For 18 crystals that contain titanium, the table gives the Debye temperature, Young's modulus, density and density of states near the Fermi level as calculated with r2SCAN in VASP 6.6.1.

| crystal | elastic Debye temperature (K) | Young's modulus (GPa) | density (g/cm³) | DOS within 0.2 eV of the Fermi level (states/eV per atom) |
|---|---|---|---|---|
| HfTiC2 (P4/mmm) | 668 | 457.14 | 9.12 | 0.1 |
| TiOs (CsCl type) | 445 | 370.20 | 13.49 | 0.2 |
| Ti3TaC4 (Pm-3m) | 793 | 498.10 | 7.41 | 0.2 |
| TiSe (WC type) | 479 | 210.49 | 6.14 | 0.2 |
| TiFe (CsCl type) | 581 | 287.48 | 6.78 | 0.2 |
| TiCo2Sn (Heusler) | 452 | 232.74 | 8.50 | 0.2 |
| TiSi2 (Fddd) | 742 | 287.98 | 4.12 | 0.3 |
| Ba2TiMoO6 (Fm-3m) | 570 | 270.92 | 6.57 | 0.3 |
| TiSi (Cmcm) | 642 | 240.61 | 4.27 | 0.4 |
| TiNb2SiC4 (P3m1) | 500 | 165.30 | 4.97 | 0.5 |
| TiCu (CsCl type) | 375 | 128.52 | 6.42 | 0.6 |
| TiMoN2 (P4/mmm) | 647 | 332.20 | 7.26 | 0.6 |
| TiP (rock salt) | 608 | 221.49 | 4.23 | 0.6 |
| HfTiBr6 (Fm-3m) | 223 | 50.60 | 4.06 | 0.6 |
| TiAs (rock salt) | 444 | 178.78 | 5.88 | 0.8 |
| TiAl (P4/mmm) | 589 | 193.77 | 3.87 | 0.8 |
| TiAlRu2 (Heusler) | 483 | 263.31 | 8.28 | 0.9 |
| TiAs (zinc blende) | 150 | 20.27 | 4.32 | 0.9 |

As a tendency, a higher Young's modulus is found together with a higher Debye temperature. One exception is TiP, whose Debye temperature (608 K) is higher than that of TiOs (445 K) while its Young's modulus (221.49 GPa) is lower than that of TiOs (370.20 GPa). The Young's modulus is highest for Ti3TaC4 (498.10 GPa) and lowest for TiAs (zinc blende) (20.27 GPa).